Crystals that contain hydrogen compared by maximum zone-centre phonon frequency without LO shift, mean nearest-neighbour distance and density

For 7 crystals that contain hydrogen, the table gives the maximum zone-centre phonon frequency without LO shift, mean nearest-neighbour distance and density as calculated with rev-vdW-DF2 in CP2K 2026.2. The formula fixes the mean atomic mass, so no calculation enters it.

| crystal | structure | max. phonon at Γ, no LO shift (cm⁻¹) | mean nearest-neighbour distance (Å) | density (g/cm³) | mean atomic mass (u) |
|---|---|---|---|---|---|
| H3CCl | P2_1/c | 3119.14 | 1.24 | 1.323 | 10.10 |
| SiH2S | P4/mmm | 1394.48 | 1.81 | 2.088 | 15.54 |
| SiH2Se | P4/mmm | 1359.31 | 1.87 | 3.280 | 27.27 |
| TiH2 | fluorite | 1324.91 | 1.91 | 3.889 | 16.63 |
| SrAlGeH | P3m1 | 1208.30 | 2.14 | 3.962 | 47.06 |
| SiTeH2 | P4/mmm | 1152.55 | 1.97 | 4.086 | 39.43 |
| LaH2 | fluorite | 964.86 | 2.44 | 5.213 | 46.98 |

H3CCl has the highest maximum zone-centre phonon frequency without LO shift in the table, 3119.14 cm⁻¹, and LaH2 has the lowest maximum zone-centre phonon frequency without LO shift, 964.86 cm⁻¹. Sorting by density reverses the sequence by maximum zone-centre phonon frequency without LO shift completely.